# Band gaps for a set of crystals of space group P3m1

The table lists band gaps for 15 crystals of space group P3m1, calculated with optB88-vdW in SIESTA. Structures were relaxed beforehand with rVV10. The mean atomic mass is taken from the formula, not computed. Such calculations cannot tell whether all of these crystals can be prepared. Some of them are known only on paper.

```
crystal     band gap (eV)  mean atomic mass (u)
AlBN2               1.870                  16.5
MgHfGe2O5           0.721                  47.6
TiSn3Se3S5          0.365                  66.8
Zr3TiSe3S5          0.300                  59.9
Hf3TiSe3S5          0.275                  81.7
WMo3Te6Se2          0.263                 116.3
MgSiGe2O5           0.203                  30.8
InGe2SbTe5          0.184                 113.3
AlBAs2              0.000                  46.9
AlBP2               0.000                  24.9
GaGe2SbTe5          0.000                 108.3
MgGe2SnO5           0.000                  40.9
Re3WTe6Se2          0.000                 138.8
ZrWSe3S             0.000                  90.7
TiMo3Se3S5          0.000                  61.1
```

Mean band gap: 0.623 eV for the 3 crystals that contain boron, 0.193 eV for the remaining ones. No pattern connecting band gap and mean atomic mass emerges from this table.